# Crystals of three elements: volume per atom and effective electron mass

Listed here are 9 crystals of three elements together with their volume per atom and effective electron mass. The values were computed with WC in SIESTA.

| crystal | volume per atom (Å³) | electron mass (mₑ) |
|---|---|---|
| MgZn2Se3 (Imm2) | 24.27 | 0.13 |
| HfCdN2 (I4_1/amd) | 12.59 | 0.20 |
| AlInO3 (R-3) | 10.74 | 0.26 |
| SiPb2O4 (I4/mmm) | 12.85 | 0.32 |
| ZnSiN2 (Pna2_1) | 10.33 | 0.33 |
| HfSiC2 (P3m1) | 13.15 | 0.34 |
| Na2SiO3 (Cmc2_1) | 12.94 | 0.47 |
| CaZrO3 (cubic perovskite) | 13.77 | 0.49 |
| NaCO2 (P2_1/c) | 11.88 | 3.01 |

In this table the volume per atom and the effective electron mass show no clear relation.